## Crystals of space group P-3m1: computed densities of states near the Fermi level

Below you find the densities of states near the Fermi level for 11 crystals of space group P-3m1. The numbers are calculated values. We used PBEsol in Quantum ESPRESSO 7.5. We did not relax the structures with the same method. That step was done with PBE. The mean atomic mass is listed for comparison. It is worked out from the formula alone.

| crystal | mean atomic mass (u) | DOS within 0.2 eV of the Fermi level (states/eV per atom) |
|---|---|---|
| CoNi2Si6 | 38.31 | 0.19 |
| Al3Ni2 | 39.67 | 0.27 |
| Zr2NbO6 | 41.26 | 0.67 |
| FeCo2 | 57.90 | 0.99 |
| FeNi5 | 58.22 | 1.98 |
| Mo4BP2C | 58.57 | 0.68 |
| HfCdCu2O4 | 60.25 | 0.45 |
| AlMo4P2C | 60.59 | 0.79 |
| Ga3Ni2 | 65.31 | 0.30 |
| In3Ni2 | 92.37 | 0.35 |
| In3Pd2 | 111.46 | 0.31 |

The density of states near the Fermi level spans a range from 0.19 states/eV per atom for CoNi2Si6 to 1.98 states/eV per atom for FeNi5. There is no clear link between the density of states near the Fermi level and the mean atomic mass here. Look at Al3Ni2 0.27 states/eV per atom, Ga3Ni2 0.30 states/eV per atom, In3Ni2 0.35 states/eV per atom. One element goes down the group, and the density of states near the Fermi level grows step by step.